These 19 crystals that contain niobium are listed with their formation energy and mean nearest-neighbour distance, which we calculated with r2SCAN in VASP 6.6.1.

| crystal | structure | formation energy (eV/atom) | mean nearest-neighbour distance (Å) |
|---|---|---|---|
| TiTaNb2 | Heusler | 0.0513 | 2.846 |
| Ta3Nb4W | Pmmm | -0.0018 | 2.823 |
| Ta2NbW3 | Cmmm | -0.0540 | 2.780 |
| NbW3Si8 | Cmmm | -0.3376 | 2.617 |
| Nb2Cu3 | I4/mmm | 0.1601 | 2.611 |
| Nb3AlPtW3 | R3 | -0.1757 | 2.597 |
| Zr2HfNbSi4 | Pm | -0.8468 | 2.563 |
| NbMoSiC | P3m1 | -0.2070 | 2.305 |
| HfTa2Nb2C5 | R3m | -0.8232 | 2.241 |
| Nb3VSiC3 | P3m1 | -0.6190 | 2.226 |
| Ta3NbC4 | Pmmm | -0.7159 | 2.225 |
| Hf2Ti2NbC2N3 | Imm2 | -1.5540 | 2.187 |
| Nb3CN2 | Immm | -1.0433 | 2.173 |
| Nb6CN2 | P-31m | -0.9384 | 2.169 |
| Ti3NbN4 | Pm-3m | -1.7092 | 2.152 |
| Nb2MoN3 | P4/mmm | -0.8327 | 2.152 |
| TiTaNbN3 | C2/m | -1.4052 | 2.144 |
| NbV3SiC3 | Immm | -0.0781 | 2.099 |
| Li2TaNbO6 | R3 | -2.9215 | 1.927 |

Looking at formation energy, the range runs from -2.9215 eV/atom for Li2TaNbO6 up to 0.1601 eV/atom for Nb2Cu3. Crystals with a higher formation energy tend to have a larger mean nearest-neighbour distance as well, though not in every case. Take NbV3SiC3 and Zr2HfNbSi4: the formation energy is higher for NbV3SiC3 (-0.0781 eV/atom against -0.8468 eV/atom), but the mean nearest-neighbour distance is smaller (2.099 Å against 2.563 Å).

One limit of these calculations is that they do not show whether the crystals can be made. Some of them are purely on paper.